The table lists the maximum zone-centre phonon frequency without LO shift, elastic constant C44 and formation energy of 12 crystals of four elements, calculated with LDA in VASP 6.6.1.

```
crystal,structure,"max. phonon at Γ, no LO shift (cm⁻¹)",C44 (GPa),formation energy (eV/atom)
GaB2PN2,I-4m2,940.6,207.04,-0.526
YSc2AlN4,R3m,675.6,143.15,-1.972
AlNiWMo,F-43m,317.9,96.03,-0.015
Na2TaNbO6,R3,938.1,65.12,-2.938
Mg2ZrSnO6,P4/mmm,902.4,49.24,-2.361
NaVSeS,P-6m2,451.1,44.68,-1.075
Al3Ga3As5P,P3m1,436.8,38.97,-0.408
Al2GaSbP2,P3m1,438.9,33.74,-0.304
BaLiTeF,P4/nmm,376.8,33.72,-2.467
Al5SbAs3P,R3m,432.4,33.59,-0.392
AlGaSbAs,P3m1,329.0,28.11,-0.238
CdHgTeSe,P3m1,182.0,11.79,-0.270
```

Crystals with a higher maximum zone-centre phonon frequency without LO shift tend to have a higher elastic constant C44 as well. A departure from this pattern appears for Al2GaSbP2 and AlNiWMo. The maximum zone-centre phonon frequency without LO shift is higher for Al2GaSbP2 (438.9 cm⁻¹) than for AlNiWMo (317.9 cm⁻¹), yet the elastic constant C44 is lower for Al2GaSbP2 (33.74 GPa) than for AlNiWMo (96.03 GPa). GaB2PN2 and Na2TaNbO6 match closely in maximum zone-centre phonon frequency without LO shift (940.6 cm⁻¹, 938.1 cm⁻¹) but not in elastic constant C44 (207.04 GPa, 65.12 GPa).